# Data on minimum direct gaps for crystals of space group Pmm2 that contain phosphorus

Calculations with G0W0@PBE in VASP supplied the minimum direct gaps shown here for 9 crystals of space group Pmm2 that contain phosphorus. Structures used here were relaxed beforehand with r2SCAN. Only the formula is needed for the mean atomic mass, so it is not a result of the calculations. Calculations of this kind do not show whether all of these crystals can be made. Some exist only on paper.

```
crystal,mean atomic mass (u),minimum direct gap (eV)
GaIn3As2P2,78,0.70
AlInSbP,74,0.73
AlIn3As2P2,73,1.12
AlInAsP,62,1.78
AlGa5As4P2,61,1.92
AlGa3SbP3,56,1.39
Al3InSbP3,51,1.56
Al4As3P,45,2.05
Al3InAsP3,45,2.15
```

As a rule, though not always, the entries with a higher mean atomic mass show a smaller minimum direct gap. For AlInAsP (mean atomic mass 62 u, minimum direct gap 1.78 eV) and AlGa3SbP3 (mean atomic mass 56 u, minimum direct gap 1.39 eV), the tendency fails: the higher mean atomic mass belongs to AlInAsP, yet its minimum direct gap is larger. Al3InAsP3 has the largest minimum direct gap in the table, at 2.15 eV, and GaIn3As2P2 the smallest, at 0.70 eV.